For 8 crystals of space group I-42m that contain germanium, we collect here the band gap and lattice parameter c as calculated with LDA using VASP 6.6.1.

\begin{tabular}{lrr}
\hline
crystal & band gap (eV) & c (Å) \\
\hline
Zn2GeS4 & 2.32 & 9.9070 \\
SrLi2GeS4 & 1.88 & 7.5689 \\
Zn2GeSe4 & 1.31 & 10.4813 \\
Si7Ge & 0.36 & 10.8701 \\
CrGa4Fe2WGe4 & 0.00 & 11.3959 \\
Ga4Fe2WMoGe4 & 0.00 & 11.5665 \\
ZnCu2GeTe4 & 0.00 & 11.7604 \\
NbGa4Fe2WGe4 & 0.00 & 11.8923 \\
\hline
\end{tabular}

The band gap and the lattice parameter c tend to run counter to each other, with a larger band gap generally accompanied by a smaller lattice parameter c. Zn2GeS4 does not fit this tendency: its band gap is larger than that of SrLi2GeS4 (2.32 eV against 1.88 eV), yet its lattice parameter c is larger (9.9070 Å against 7.5689 Å). As with any such study, the calculations do not show which of these crystals can be made, and some of them have only ever existed on paper.